**Crystals that contain oxygen and their net spin moment per atom and band gap**

Below you will find 8 crystals that contain oxygen. Their net spin moment per atom and band gap were computed with LDA+U in VASP. All structures used here were first relaxed with PBE. The mean atomic mass column is not computed by the method. It is fixed by the formula of each crystal.

| crystal | structure | net moment per atom (μB) | band gap (eV) | mean atomic mass (u) |
|---|---|---|---|---|
| NaFeO2 | C2/m | 0.000 | 1.376 | 27.7 |
| NaNiO2 | C2/m | 0.000 | 0.704 | 28.4 |
| BaCu3Ru4O12 | Im-3 | 0.013 | 0.000 | 46.2 |
| Ti2TaVO8 | P1 | 0.167 | 0.663 | 38.0 |
| NiAs2O6 | P-31m | 0.222 | 2.039 | 33.8 |
| MgTi2CoO6 | R3 | 0.300 | 2.600 | 27.5 |
| La2AlFeO6 | P4/mmm | 0.497 | 0.000 | 45.7 |
| Li2MgMn3O8 | R-3m | 0.643 | 1.497 | 23.6 |

We do not see any clear link between net spin moment per atom and band gap for these crystals.